# Calculated volume per atom and formation energy of crystals of space group I-42m

The table lists the volume per atom and formation energy of 7 crystals of space group I-42m. The values were calculated with PBE+U in VASP 6.6.1.

| crystal | volume per atom (Å³) | formation energy (eV/atom) |
|---|---|---|
| ScNi2F8 | 11.26 | -2.793 |
| LaMn2F8 | 13.96 | -3.413 |
| GdIn2Ir4Si4 | 18.25 | -0.659 |
| GdIr4Sn6 | 22.04 | -0.402 |
| Zn3Fe4O6F6 | 14.57 | -1.763 |
| SrCo2B2O6 | 13.15 | -2.405 |
| Gd6Zn16Cu7 | 17.30 | -0.276 |

The volume per atom of GdIr4Sn6 is 22.04 Å³. This is the largest value in the table. The volume per atom of ScNi2F8 is the smallest, at 11.26 Å³. The formation energy and the volume per atom tend to rise together. A higher formation energy usually goes with a larger volume per atom.

ScNi2F8 goes against this tendency when set beside LaMn2F8. Its formation energy is higher (-2.793 eV/atom against -3.413 eV/atom). Its volume per atom is smaller (11.26 Å³ against 13.96 Å³). The 3 crystals that contain gadolinium have a mean volume per atom of 19.20 Å³. The others have a mean of 13.23 Å³.